Below are the minimum direct gap, electron affinity and ionisation energy for 18 films with (11-20) faces. All values are my own calculations, done with PBEsol in GPAW. Before these calculations I had relaxed all crystal structures with PBE.

| crystal | crystal structure | film | minimum direct gap (eV) | electron affinity (eV) | ionisation energy (eV) |
|---|---|---|---|---|---|
| Ga4BiSbP2(11-20) | – | 8 Å, Bi at the surface | 1.1 | 3.59 | 4.6 |
| MgZnTe2(11-20) | P3m1 | 13.4 Å | 1.8 | 3.72 | 5.6 |
| Al4SiC2(11-20) | – | 7 Å, Si at the surface | 0.6 | 3.86 | 4.1 |
| AlN(11-20) | – | 8 Å, Al at the surface | 2.7 | 3.02 | 5.7 |
| Pb2SeS(11-20) | R-3m | 8.6 Å | 1.3 | 3.38 | 4.6 |
| MgZnO2(11-20) | P3m1 | 4.9 Å | 2.1 | 3.63 | 5.8 |
| Mg3TeSeS(11-20) | P3m1 | 4.3 Å | 3.3 | 3.15 | 6.3 |
| GaInSbAs(11-20) | P3m1 | 4.4 Å | 1.6 | 3.54 | 5.1 |
| ZnCdSe2(11-20) | P3m1 | 8.4 Å | 1.7 | 4.22 | 5.9 |
| ZnHgBiBr(11-20) | P3m1 | 9.4 Å | 0.5 | 4.18 | 4.7 |
| CaBe2CS(11-20) | P3m1 | 6.9 Å | 2.0 | 1.57 | 3.5 |
| In2CO(11-20) | P3m1 | 3.7 Å | 0.9 | 4.78 | 5.2 |
| CdTe(11-20) | wurtzite | 7.0 Å | 1.7 | 3.81 | 5.5 |
| GaInAs2(11-20) | P3m1 | 4.2 Å | 1.7 | 3.73 | 5.5 |
| AlBiO3(11-20) | R3c | 8.1 Å | 2.8 | 2.47 | 5.2 |
| AlInSbAs(11-20) | R3m | 6.6 Å | 0.5 | 4.66 | 5.0 |
| NaBiF4(11-20) | R-3m | 6.2 Å | 3.8 | 2.75 | 6.5 |
| Ga2AsP(11-20) | P3m1 | 7.9 Å | 1.8 | 3.77 | 5.3 |

Among the entries, 3 crystals contain antimony. Their mean minimum direct gap is 1.1 eV, while the others average 1.9 eV. On the whole, the minimum direct gap is smaller where the electron affinity is larger. Ga2AsP(11-20) and Pb2SeS(11-20) go against this. Ga2AsP(11-20) has the larger electron affinity of the two, 3.77 eV compared with 3.38 eV, but its minimum direct gap, 1.8 eV, is larger than the 1.3 eV of Pb2SeS(11-20). I see the same break in the pattern for Mg3TeSeS(11-20) compared with CaBe2CS(11-20). Mg3TeSeS(11-20) has a larger electron affinity, 3.15 eV to 1.57 eV, while its minimum direct gap (3.3 eV) is larger than that of CaBe2CS(11-20) (2.0 eV).